Here we have 11 point defects in crystals that contain germanium. For each one the table gives the distance to the site's neighbours and change in volume per atom. These are calculated values, from PBEsol runs in GPAW.

```
crystal   crystal structure                      defect  mean distance to neighbours (Å)  change in volume (%)
SiGe5Sn2               P3m1   B-doped, cell of 32 atoms                           2.2521                 -2.85
Si3Ge2Sn               P3m1   O-doped, cell of 24 atoms                           2.5855                 -0.29
Ge3N4                 Fd-3m  Al-doped, cell of 28 atoms                           1.9120                  0.20
Si3Ge5                P-43m                    8.33% Ga                           2.4371                  0.44
Si5Ge7                 P3m1  Ga-doped, cell of 36 atoms                           2.4344                  0.44
Si3Ge2                   Cm  Ga-doped, cell of 30 atoms                           2.4158                  0.56
Si5Ge2C3                 Cm                     11.1% B                           1.9976                  1.57
TiGeN2O                  Cm                     8.33% C                           2.0508                  1.79
SiGe                     Cm                    8.33% Bi                           2.6744                  3.05
Si2Ge3C                P3m1  Bi-doped, cell of 24 atoms                           2.6213                  3.24
Si3Ge3N8                 Pm  Ce-doped, cell of 28 atoms                           2.1384                  5.90
```

In this table, knowing the change in volume per atom of a crystal tells you little about its distance to the site's neighbours. The two are not clearly linked. Look at the 3 crystals that contain nitrogen. On average their distance to the site's neighbours is 2.0337 Å. For all the others it is 2.4273 Å. In this set, SiGe with 8.33% Bi has the largest distance to the site's neighbours: 2.6744 Å. Al-doped Ge3N4 lies at the other end, with 1.9120 Å.